Crystals of space group R32: mean nearest-neighbour distance, density and formation energy

For 12 crystals of space group R32 I have computed the mean nearest-neighbour distance, density and formation energy with PET-MAD-S 1.6, using UPET. The results are collected in the table below. Unlike the other columns, the mean atomic mass requires no calculation of the kind described here, since it is fixed by the formula.

| crystal | mean nearest-neighbour distance (Å) | density (g/cm³) | mean atomic mass (u) | formation energy (eV/atom) |
|---|---|---|---|---|
| Au5Sn | 2.95 | 16.4 | 183.93 | 0.0047 |
| InAu5 | 2.94 | 16.5 | 183.28 | -0.0784 |
| InAg5 | 2.93 | 10.0 | 109.03 | -0.0165 |
| Li5Bi | 2.91 | 3.4 | 40.61 | -0.3292 |
| InPd5 | 2.79 | 11.4 | 107.82 | -0.3215 |
| Zr3TeS2 | 2.70 | 6.4 | 77.57 | -1.5027 |
| Ru11Mo | 2.64 | 12.2 | 100.64 | -0.0165 |
| Zn5Sn | 2.62 | 7.0 | 74.27 | 0.0776 |
| InCu5 | 2.59 | 9.2 | 72.09 | 0.0377 |
| TaNb2C3 | 2.26 | 9.6 | 67.13 | -0.3370 |
| W2MoC3 | 2.20 | 13.2 | 83.28 | -0.2066 |
| TaW2N3 | 2.19 | 15.8 | 98.44 | -0.5582 |

No crystal in the table exceeds InAu5 in density (16.5 g/cm³), and none falls below Li5Bi (3.4 g/cm³). There is a tendency, though not a strict one, for the density to increase with the mean atomic mass. Consider InAg5 and W2MoC3. The mean atomic mass is 109.03 u for InAg5 and 83.28 u for W2MoC3, so InAg5 has the higher mean atomic mass. Its density, however, is lower: 10.0 g/cm³, as against 13.2 g/cm³. Comparing InAg5 with W2MoC3, the heavier atoms of InAg5 are outweighed by the larger space they fill. With a volume per atom of 18.1 Å³ against 10.5 Å³, InAg5 ends up as the less dense crystal. I find another exception in Zr3TeS2 and TaNb2C3. With a mean atomic mass of 77.57 u, Zr3TeS2 exceeds TaNb2C3 (67.13 u), but the density of Zr3TeS2, 6.4 g/cm³, is lower than the 9.6 g/cm³ found for TaNb2C3. One might expect Zr3TeS2, with its heavier atoms, to be denser than TaNb2C3. It is not, because each atom in Zr3TeS2 occupies 20.2 Å³, compared with 11.6 Å³ in TaNb2C3, and this extra volume more than offsets the extra mass. Along InCu5 9.2 g/cm³, InAg5 10.0 g/cm³, InAu5 16.5 g/cm³, with one element replaced by the next one down its group each time, the density increases without interruption.